# Point defects in crystals that contain oxygen and their maximum gap near the Fermi level and defect formation energy

The table below lists the maximum gap near the Fermi level and defect formation energy of 12 point defects in crystals that contain oxygen, all calculated with PBE+D3(BJ) in GPAW 26.7.0.

```
crystal    crystal structure                                                                     defect  max. gap near the Fermi level (eV)  defect formation energy (eV)
NaBH8O7                  P-1                                  O vacancy (site 5 of 7), cell of 33 atoms                                4.01                           3.6
Al2AsPO8                P222                                           O interstitial, cell of 25 atoms                                3.30                           0.9
ZnSn3O4                 Pmm2                                 O vacancy (next to 4 Sn), cell of 31 atoms                                0.31                           4.0
HgO                   P3_221     O vacancy, −0.75% biaxial strain in the (0001) plane, cell of 23 atoms                                1.45                           0.5
WMoO4                  P-6m2                                         Mo-on-W antisite, cell of 24 atoms                                0.48                           0.0
Mg4H2O5                P-3m1                                  O vacancy (site 2 of 3), cell of 43 atoms                                4.99                           3.9
MgAl2SiO6              P-3m1                                        Mg-on-Al antisite, cell of 40 atoms                                2.12                           2.8
Hg2SiO4                 Fddd                                               Hg vacancy, cell of 27 atoms                                1.47                           3.8
MgSn3O4               P2_1/m                                  O vacancy (site 1 of 4), cell of 31 atoms                                0.44                           3.9
Ge2CO2                 I-4m2       O vacancy, −0.5% biaxial strain in the (001) plane, cell of 24 atoms                                1.28                           3.4
V2O5                  P2_1/m                                           O interstitial, cell of 29 atoms                                0.77                           1.0
CdH2O2                 P-3m1  Cd interstitial, +1% biaxial strain in the (0001) plane, cell of 46 atoms                                1.35                           2.0
```

The largest maximum gap near the Fermi level in the table belongs to the O vacancy in Mg4H2O5, at 4.99 eV, and the smallest to the O vacancy in ZnSn3O4, at 0.31 eV. If we set the maximum gap near the Fermi level against the defect formation energy, no clear pattern emerges for these crystals. Compare the O vacancy in HgO with the Hg vacancy in Hg2SiO4. The maximum gap near the Fermi level is almost equal (1.45 eV against 1.47 eV), while the defect formation energy is 0.5 eV for the one and 3.8 eV for the other. Averaged over the 3 crystals that contain hydrogen, the maximum gap near the Fermi level comes to 3.45 eV. For the remaining crystals the mean is 1.29 eV. Here the defects are neutral, and the energies refer to exchange of atoms with the pure elements.